Listed below are 17 crystals of three elements with their minimum direct gap, formation energy and maximum zone-centre phonon frequency without LO shift. The values were calculated in VASP 6.6.1 at the r2SCAN+rVV10 level. The mean atomic mass was obtained from the formula of each crystal, not from the calculations.

| crystal | minimum direct gap (eV) | formation energy (eV/atom) | mean atomic mass (u) | max. phonon at Γ, no LO shift (cm⁻¹) |
|---|---|---|---|---|
| Ce2TiO6 (P-3m1) | 1.3 | -3.5298 | 47.12 | 607.9 |
| ZrGeO4 (I-4m2) | 4.0 | -2.7307 | 37.98 | 741.7 |
| AlB2N3 (Fmm2) | 4.2 | -1.2374 | 15.10 | 1216.0 |
| HfSnS4 (P2/m) | 1.1 | -1.1744 | 70.91 | 335.7 |
| HfPtS4 (P2/m) | 1.2 | -1.1127 | 83.64 | 352.0 |
| SiHCl2 (P2_1/c) | 5.0 | -0.9022 | 25.00 | 2266.7 |
| GaInS2 (R3m) | 1.4 | -0.7419 | 62.17 | 330.9 |
| BiTeCl (P6_3mc) | 1.5 | -0.7046 | 124.01 | 196.4 |
| GaInSe3 (R3m) | 0.8 | -0.6674 | 84.29 | 290.8 |
| Sn2SeS (Pmn2_1) | 1.2 | -0.5145 | 87.11 | 263.3 |
| W2TeSe3 (P3m1) | 1.2 | -0.4507 | 122.03 | 302.0 |
| Al2SbAs (P3m1) | 0.7 | -0.3634 | 62.66 | 366.0 |
| AlGeTe3 (P-31m) | 1.5 | -0.2920 | 96.48 | 293.5 |
| SnPBr (P3m1) | 1.3 | -0.2916 | 76.53 | 315.8 |
| InAlSb2 (P-4m2) | 1.0 | -0.2049 | 96.33 | 314.8 |
| TiSiC2 (P-4m2) | 0.8 | -0.1835 | 24.99 | 778.3 |
| GePbC2 (P-6m2) | 0.4 | 1.5925 | 75.96 | 787.7 |

Where the mean atomic mass was higher, the maximum zone-centre phonon frequency without LO shift was usually lower. W2TeSe3 and Sn2SeS went against this. With a mean atomic mass of 122.03 u, W2TeSe3 exceeded Sn2SeS, at 87.11 u, yet the maximum zone-centre phonon frequency without LO shift of W2TeSe3 was 302.0 cm⁻¹ and thus higher than the 263.3 cm⁻¹ of Sn2SeS. The highest maximum zone-centre phonon frequency without LO shift in the table, 2266.7 cm⁻¹, was found for SiHCl2. The lowest, 196.4 cm⁻¹, was found for BiTeCl.